Films that contain bismuth: density of states near the Fermi level, mean nearest-neighbour distance, work function and surface energy

Calculated values of density of states near the Fermi level, mean nearest-neighbour distance, work function and surface energy follow for 10 films that contain bismuth. Method: PBEsol. Program: VASP.

```
crystal,crystal structure,film,DOS within 0.2 eV of the Fermi level (states/eV per atom),mean nearest-neighbour distance (Å),work function (eV),surface energy (J/m²)
MgBi(11-20),WC type,9.1 Å,0.34,3.008,3.72,0.31
LiPd2Bi(110),P4/mmm,4.8 Å,0.36,2.629,3.92,0.45
Ba2Bi3(010),Immm,11.7 Å,0.49,3.291,3.70,0.49
SnBi(100),I-4m2,12.4 Å,0.51,3.104,3.98,0.32
GaNiIrBi(100),Pmn2_1,3.9 Å,0.61,2.417,4.04,0.94
CaBi2(001),Cmcm,11.3 Å,0.61,3.201,3.81,0.64
InBi(10-10),NiAs type,10.8 Å,0.62,3.082,4.47,0.39
Ba2BiSb2(001),Immm,5.0 Å,0.73,3.306,1.71,0.73
InNi3Bi(11-20),P-6m2,4.3 Å,0.90,2.497,4.14,0.87
La2Bi(100),I4/mmm,4.6 Å,1.98,3.258,2.85,0.91
```

The surface energy of GaNiIrBi(100) is the highest in the set (0.94 J/m²). The surface energy of MgBi(11-20) is the lowest (0.31 J/m²). The trend is positive. Crystals whose density of states near the Fermi level is higher usually show a higher surface energy. Ba2BiSb2(001) and GaNiIrBi(100) go against this. Ba2BiSb2(001) has the higher density of states near the Fermi level (0.73 states/eV per atom against 0.61 states/eV per atom), yet its surface energy is lower: 0.73 J/m² against 0.94 J/m². The same kind of exception occurs for SnBi(100) and LiPd2Bi(110). SnBi(100) has the higher density of states near the Fermi level, 0.51 states/eV per atom compared with 0.36 states/eV per atom. Its surface energy, however, is lower, 0.32 J/m² compared with 0.45 J/m². Compare GaNiIrBi(100) and InBi(10-10). Density of states near the Fermi level: 0.61 states/eV per atom and 0.62 states/eV per atom, almost equal. Surface energy: 0.94 J/m² and 0.39 J/m², clearly apart.